## Table of minimum direct gaps for crystals that contain hafnium

This table holds calculated minimum direct gaps for 9 crystals that contain hafnium. The method was rev-vdW-DF2, run in VASP. The geometries were not relaxed in these runs. They had been relaxed with PBEsol before. The mean atomic mass comes from the formula alone. No calculation is needed for it.

```
crystal,structure,mean atomic mass (u),minimum direct gap (eV)
ZrHfS4,P-4m2,66.33,0.8
Hf3Ge3N8,P-6,61.82,1.6
HfTiPb2O6,Pmm2,73.68,2.4
HfTiO4,P2_12_12,48.39,2.7
HfTiPb2O6,P4mm,73.68,2.9
Sr2HfTiO6,Pmm2,49.76,2.9
SrCaHf2O6,Amm2,58.07,3.3
HfSiO4,C2/m,45.10,4.8
HfSi2O6,C222,36.74,5.0
```

- In most pairs of crystals, the one with the larger minimum direct gap has the lower mean atomic mass.
- HfTiPb2O6 (P4mm) and Hf3Ge3N8 break the tendency. With 2.9 eV, the minimum direct gap of HfTiPb2O6 (P4mm) is larger than the 1.6 eV of Hf3Ge3N8. Its mean atomic mass, 73.68 u, is higher than the 61.82 u of Hf3Ge3N8.
- The tendency fails for SrCaHf2O6 and HfTiO4 too. With 3.3 eV against 2.7 eV, SrCaHf2O6 has the larger minimum direct gap. Its mean atomic mass, 58.07 u, is higher than the 48.39 u found for HfTiO4.
- The minimum direct gap is largest for HfSi2O6 and smallest for ZrHfS4. The values are 5.0 eV and 0.8 eV.